# Table of band gaps for crystals of space group I-4m2 that contain phosphorus

This table gives the band gaps of 7 crystals of space group I-4m2 that contain phosphorus, as obtained from r2SCAN+rVV10 calculations carried out in VASP 6.6.1. All structures were taken from an earlier relaxation with r2SCAN. No calculation is needed for the mean atomic mass, which follows from the formula.

<table>
<tr><th>crystal</th><th>mean atomic mass (u)</th><th>band gap (eV)</th></tr>
<tr><td>Al2GaSb2P</td><td>66</td><td>0.695</td></tr>
<tr><td>In3AsP2</td><td>80</td><td>0.655</td></tr>
<tr><td>In3As2P</td><td>88</td><td>0.345</td></tr>
<tr><td>AlGa4P5</td><td>46</td><td>1.811</td></tr>
<tr><td>AlB2P3</td><td>24</td><td>0.844</td></tr>
<tr><td>GaIn2Sb2P</td><td>96</td><td>0.000</td></tr>
<tr><td>Ga2BAsP2</td><td>48</td><td>0.665</td></tr>
</table>

Looking down the table, one sees that the mean atomic mass mostly runs opposite to the band gap: crystals with a larger band gap usually have a lower mean atomic mass. Al2GaSb2P is an exception to this trend: its band gap is larger than that of Ga2BAsP2 (0.695 eV against 0.665 eV), yet its mean atomic mass is higher (66 u against 48 u).